### Worked example: band gap and ionisation energy for films with (11-20) faces

We consider 13 films with (11-20) faces. For each of them, band gap and ionisation energy were calculated with LDA, using PySCF. All crystal structures had been optimized with PBEsol before the calculations.

```
crystal            crystal structure                     film  band gap (eV)  ionisation energy (eV)
Cd2SeS(11-20)                   P3m1                    4.2 Å           2.27                     6.2
Cd2SnPb2S5(11-20)                R3m                    4.0 Å           1.81                     5.3
Pb2SeS(11-20)                   R-3m                    4.2 Å           1.48                     5.0
SnPbSeS(11-20)                   R3m                    4.2 Å           1.22                     4.9
AlSb(11-20)                 wurtzite                   10.9 Å           1.11                     5.2
CdS(11-20)                 NiAs type                   11.5 Å           0.96                     6.3
AlBSbAs(11-20)                  P3m1                    3.8 Å           0.74                     5.2
SnPb4Te4Se(11-20)                R3m                    9.1 Å           0.70                     4.9
ZnSnTeC(11-20)                   R3m                    3.8 Å           0.67                     5.3
Hg5Se4S(11-20)                   R3m                    8.6 Å           0.53                     5.5
HgSe(11-20)                 wurtzite                   10.9 Å           0.50                     5.4
SnPbTeSe(11-20)                  R3m                    6.6 Å           0.33                     4.7
Hg2Pb3Te5(11-20)                   –  11 Å, Hg at the surface           0.17                     5.0
```

Of all the crystals, CdS(11-20) has the highest ionisation energy, with 6.3 eV. At the other end stands SnPbTeSe(11-20), with 4.7 eV. Sorting by the band gap does not put the ionisation energy in any clear order. The two quantities appear unrelated here. Of the crystals in the table, 3 contain cadmium. Their average ionisation energy is 5.9 eV. For the remaining crystals the average is 5.1 eV.